The table below lists the minimum direct gaps of 10 crystals of four elements, calculated at the rSCAN level with GPAW. All calculations were carried out on structures that had been relaxed beforehand using PBE+D3(BJ). The mean atomic mass is not a calculated result but follows directly from the chemical formula.

| crystal | structure | minimum direct gap (eV) | mean atomic mass (u) |
|---|---|---|---|
| W3MoSe5S3 | P3m1 | 1.32 | 95 |
| Cu2WSe2S2 | P2 | 1.56 | 76 |
| Li3AuH4O4 | Cm | 3.27 | 24 |
| Ga4TeSe2S | P3m1 | 0.97 | 75 |
| BiSbTeSe2 | P2/m | 0.51 | 123 |
| WMoTeSe3 | P3m1 | 0.98 | 107 |
| WMoSeS3 | P3m1 | 1.18 | 76 |
| In4TeSe2S | P3m1 | 0.53 | 97 |
| WMoSe2S2 | P3m1 | 1.52 | 84 |
| NbAlBr2N2 | Pm | 2.26 | 51 |

Across the table, the mean atomic mass generally runs opposite to the minimum direct gap: where the minimum direct gap is larger, the mean atomic mass is usually lower. For W3MoSe5S3 and Ga4TeSe2S the tendency does not hold. With 1.32 eV, the minimum direct gap of W3MoSe5S3 is larger than the 0.97 eV of Ga4TeSe2S, yet its mean atomic mass, 95 u, is higher than 75 u. For the 4 crystals that contain tellurium, the mean minimum direct gap amounts to 0.75 eV, whereas the other crystals have a mean of 1.85 eV.